**Formation energy and degree of spin polarisation near the Fermi level for a set of crystals of space group P4/mmm that contain cobalt**

Here you find 9 crystals of space group P4/mmm that contain cobalt. For each of them, the formation energy and degree of spin polarisation near the Fermi level were calculated with PBEsol in VASP 6.6.1, and the table shows the results.

| crystal | formation energy (eV/atom) | degree of spin polarisation (%) |
|---|---|---|
| Co3Pd | 0.0651 | 71.4 |
| Mn4FeCo3 | 0.0382 | 79.6 |
| Mn5Co4Ni | 0.0255 | 64.0 |
| Mn5Co4Pd | 0.0189 | 67.5 |
| Mn5Co4Pt | -0.0205 | 74.2 |
| TiNbCo2 | -0.2037 | 17.2 |
| TiTaCo2 | -0.2490 | 3.0 |
| Sc2CoSn | -0.4936 | 8.8 |
| Al4CoPtRh2 | -0.9134 | 7.3 |

The degree of spin polarisation near the Fermi level ranges from 3.0 % for TiTaCo2 to 79.6 % for Mn4FeCo3. On the whole, the formation energy rises with the degree of spin polarisation near the Fermi level: where the degree of spin polarisation near the Fermi level is higher, the formation energy is mostly higher too. One exception is Mn5Co4Pt, whose degree of spin polarisation near the Fermi level of 74.2 % is higher than the 64.0 % of Mn5Co4Ni, whilst its formation energy, -0.0205 eV/atom, is lower than 0.0255 eV/atom. On average, the degree of spin polarisation near the Fermi level is 71.3 % for the 4 crystals that contain manganese. For the remaining crystals it is 21.5 %.